The band gaps in this table belong to 9 crystals that contain strontium and result from calculations with HSE12 in VASP. All calculations use geometries relaxed beforehand with HSE06. Note the difference in origin: the calculations give the other values, while the formula gives the mean atomic mass. Keep in mind that the calculations say nothing about whether each crystal can actually be made, and some exist only on paper.

```
crystal    structure  mean atomic mass (u)  band gap (eV)
SrBi2S6        P-31m                  77.5            1.0
SrBiAsS6        P312                  62.7            1.0
SrCa2SbN      P4/mmm                  60.7            1.2
SrCa2AsN      P4/mmm                  51.3            1.3
SrAs2S6        P-31m                  47.8            1.4
SrCa2PN       P4/mmm                  42.6            1.5
Sr2NbAlO6     P4/mmm                  39.1            2.3
SrCu2O2     I4_1/amd                  49.3            3.7
SrO2            Cmcm                  39.9            5.0
```

Only one element changes in SrCa2PN 1.5 eV, SrCa2AsN 1.3 eV, SrCa2SbN 1.2 eV, moving down its group, and each step lowers the band gap. The band gap and the mean atomic mass mostly move in opposite directions: where the band gap is larger, the mean atomic mass is usually lower. The tendency breaks for SrCu2O2 and SrCa2PN. With 3.7 eV against 1.5 eV, the band gap of SrCu2O2 is larger, yet its mean atomic mass (49.3 u) is higher than that of SrCa2PN (42.6 u). Split the table into the 3 crystals that contain oxygen and the rest. The mean band gap is 3.7 eV in the first group and 1.2 eV in the second.